What follows is a table of distance to the site's neighbours and change in volume per atom for 10 selenium-doped crystals, computed with the unnamed code at the LDA level.

\begin{tabular}{lrrrr}
\hline
crystal & crystal structure & defect & mean distance to neighbours (Å) & change in volume (\%) \\
\hline
Ga4PN3 & P-43m & Se-doped, cell of 32 atoms & 2.4178 & 4.6 \\
Zr3Hf3C2N2 & Pm & Se-doped, cell of 30 atoms & 2.4925 & 3.8 \\
BaPtP & P2\_13 & Se-doped, cell of 48 atoms & 2.5278 & 0.7 \\
SrCuSO & Pm & Se-doped, cell of 32 atoms & 2.2457 & 0.7 \\
InAs & rock salt & Se-doped, cell of 32 atoms & 2.8366 & 0.3 \\
Ru2PS2Br & P2\_1 & Se-doped, cell of 24 atoms & 2.4367 & -0.8 \\
Al3Ga3Sb5As & Cm & Se-doped, cell of 24 atoms & 2.5806 & -0.9 \\
Sr2Cu3Cl2O4 & I4/mmm & Se-doped, cell of 33 atoms & 2.9177 & -1.3 \\
Cs2Nb2I3Br3 & Amm2 & Se-doped, cell of 30 atoms & 2.5871 & -1.9 \\
Hg2AsI & R3m & Se-doped, cell of 28 atoms & 2.6945 & -2.3 \\
\hline
\end{tabular}

Among the crystals listed, the largest distance to the site's neighbours belongs to Se-doped Sr2Cu3Cl2O4 (2.9177 Å) and the smallest distance to the site's neighbours to Se-doped SrCuSO (2.2457 Å). A larger change in volume per atom mostly goes together with a smaller distance to the site's neighbours in this set, with some exceptions.

Set against Se-doped Ru2PS2Br, Se-doped BaPtP breaks the pattern: with 0.7 % its change in volume per atom is larger than the −0.8 % of Se-doped Ru2PS2Br, but with 2.5278 Å its distance to the site's neighbours is larger than the 2.4367 Å of Se-doped Ru2PS2Br. The 3 crystals that contain arsenic have a mean distance to the site's neighbours of 2.7039 Å, compared with 2.5179 Å for the rest.